Films that contain oxygen: mean nearest-neighbour distance and surface energy

For 17 films that contain oxygen I calculated the mean nearest-neighbour distance and surface energy with SevenNet-0, using SevenNet, and collected the results below.

| crystal | crystal structure | film | mean nearest-neighbour distance (Å) | surface energy (J/m²) |
|---|---|---|---|---|
| CeO2(111) | fluorite | 6.3 Å | 2.31 | 0.7 |
| Sr2TiO4(100) | I4/mmm | 9.7 Å | 2.10 | 1.0 |
| CaSnO3(10-11) | R-3 | 13.6 Å | 2.10 | 1.2 |
| MgZnO2(100) | Pmmn | 7.5 Å | 2.07 | 1.8 |
| ZnSnO3(001) | C2/m | 18.0 Å | 1.98 | 0.6 |
| Ta2O5(010) | Cmmm | 13.0 Å | 1.94 | 0.6 |
| LiCuO2(100) | C2/m | 5.0 Å | 1.91 | 0.2 |
| AlInCu2O4(11-20) | P-3m1 | 6.1 Å | 1.86 | 0.6 |
| Ti2AlO5(001) | Cmcm | 9.7 Å | 1.86 | 0.9 |
| BiVO4(110) | I4_1/amd | 7.8 Å | 1.85 | 0.5 |
| LuVO4(110) | I4_1/amd | 5.0 Å | 1.81 | 0.8 |
| AlInO3(010) | Cc | 9.2 Å | 1.81 | 1.1 |
| Sc2TiSiO7(010) | Cm | 13.0 Å | 1.79 | 1.2 |
| Ba2CuP2O8(001) | C2/m | 13.2 Å | 1.75 | 0.3 |
| ZrSiO4(001) | I4_1/a | 8.0 Å | 1.75 | 0.8 |
| SiGeN2O(010) | Cc | 8.6 Å | 1.69 | 1.8 |
| BeO(100) | P4_2/mnm | 7.0 Å | 1.57 | 0.8 |

There is no clear trend linking mean nearest-neighbour distance to surface energy among these crystals.